This table gathers calculated substitution energy and change in volume per atom for 12 point defects in crystals that contain tin. The calculations were done in GPAW with PBE+D3(BJ).

| crystal | crystal structure | defect | substitution energy (eV) | change in volume (%) |
|---|---|---|---|---|
| SnSeS | Cm | Al-doped, cell of 24 atoms | -0.5 | -4.44 |
| GeSn3Se8 | P-3m1 | Ga-doped, cell of 36 atoms | 0.2 | -2.52 |
| HfSnS4 | P2/m | Sc-doped, +1.5% biaxial strain in the (100) plane, cell of 24 atoms | 0.4 | -2.30 |
| HfSnSe2S2 | Pm | Ti-doped, cell of 24 atoms | 0.8 | -1.76 |
| GeSnS4 | P3m1 | In-doped, cell of 24 atoms | 0.8 | -1.21 |
| Sn2TeS3 | P3m1 | Se-doped, cell of 24 atoms | -0.6 | -0.83 |
| TaSnSe4 | P2/m | In-doped, cell of 24 atoms | 0.0 | -0.05 |
| W2SnS6 | P3m1 | Se-doped, cell of 36 atoms | 0.4 | 0.53 |
| HfSnSe4 | P-3m1 | Te-doped, cell of 24 atoms | 0.8 | 1.21 |
| MoSnS4 | P-6m2 | Bi-doped, cell of 24 atoms | 1.4 | 1.30 |
| TiSnSe2S2 | P3m1 | Bi-doped, cell of 24 atoms | 1.4 | 1.37 |
| TiSnSeS3 | P3m1 | Bi-doped, cell of 24 atoms | 1.3 | 1.57 |

Crystals with a larger change in volume per atom mostly have a higher substitution energy as well. Not every pair fits. Se-doped Sn2TeS3 has a change in volume per atom of -0.83 % and Ga-doped GeSn3Se8 one of -2.52 %, so the change in volume per atom of Se-doped Sn2TeS3 is larger, but the substitution energy of Se-doped Sn2TeS3 is lower: -0.6 eV, compared with 0.2 eV for Ga-doped GeSn3Se8. Likewise, In-doped TaSnSe4 has a larger change in volume per atom than Ti-doped HfSnSe2S2 (-0.05 % and -1.76 %, respectively), while its substitution energy is lower (0.0 eV against 0.8 eV). Of the crystals in the table, Bi-doped TiSnSeS3 has the largest change in volume per atom, at 1.57 %, and Al-doped SnSeS has the smallest change in volume per atom, at -4.44 %.

Throughout, the defects carry no charge, and the atoms added or removed are exchanged with the pure elements.